For 8 tellurium-doped crystals, the distance to the site's neighbours and substitution energy were calculated with PBE+D3(BJ) using VASP, and the results are collected in the table below.

| crystal | crystal structure | defect | mean distance to neighbours (Å) | substitution energy (eV) |
|---|---|---|---|---|
| Pt2SnSe6 | C2/m | Te-doped, cell of 27 atoms | 2.64 | 0.1 |
| GaIn3Se4 | P3m1 | Te-doped, cell of 32 atoms | 2.80 | 0.6 |
| In2SeS | P-6m2 | Te-doped, cell of 32 atoms | 2.80 | 0.6 |
| SnSeS | P3m1 | Te-doped, cell of 36 atoms | 2.88 | 0.6 |
| NbWSe2S2 | P-6m2 | Te-doped, cell of 24 atoms | 2.71 | 0.8 |
| Sn3SeS5 | P3m1 | Te-doped, cell of 36 atoms | 2.87 | 0.9 |
| CuIBr | P-4m2 | Te-doped, cell of 24 atoms | 2.52 | 1.1 |
| MgCdI2Br2 | Pmm2 | Te-doped, cell of 24 atoms | 2.76 | 1.9 |

Among these crystals, the substitution energy is highest for Te-doped MgCdI2Br2 (1.9 eV) and lowest for Te-doped Pt2SnSe6 (0.1 eV). No clear connection between the substitution energy and the distance to the site's neighbours can be discerned in these data. Averaged over the 3 crystals that contain tin, the substitution energy is 0.5 eV. For the others, the mean is 1.0 eV. The defect energies refer to neutral defects, with atoms exchanged with the pure elements.